This entry gives minimum direct gaps for 6 crystals of two elements. The values come from optB86b-vdW calculations in VASP 6.6.1. The crystal structures come from an earlier relaxation with rVV10. Unlike the other columns, the mean atomic mass is derived from the formula.

```json
[
  {"crystal": "CdI2", "structure": "R-3m", "minimum direct gap (eV)": 2.184, "mean atomic mass (u)": 122.07},
  {"crystal": "SnS2", "structure": "P6_3mc", "minimum direct gap (eV)": 1.269, "mean atomic mass (u)": 60.94},
  {"crystal": "BaI2", "structure": "R-3m", "minimum direct gap (eV)": 3.634, "mean atomic mass (u)": 130.38},
  {"crystal": "GeS", "structure": "Pnma", "minimum direct gap (eV)": 1.332, "mean atomic mass (u)": 52.34},
  {"crystal": "SnI2", "structure": "R-3m", "minimum direct gap (eV)": 1.663, "mean atomic mass (u)": 124.17},
  {"crystal": "PbI2", "structure": "R-3m", "minimum direct gap (eV)": 2.119, "mean atomic mass (u)": 153.67}
]
```

The largest minimum direct gap is that of BaI2, at 3.634 eV. The smallest minimum direct gap is that of SnS2, at 1.269 eV. The minimum direct gap follows the mean atomic mass in most cases. A higher mean atomic mass tends to mean a larger minimum direct gap. An example that breaks the trend is SnS2, whose mean atomic mass of 60.94 u is higher than the 52.34 u of GeS, but whose minimum direct gap of 1.269 eV is smaller than the 1.332 eV of GeS.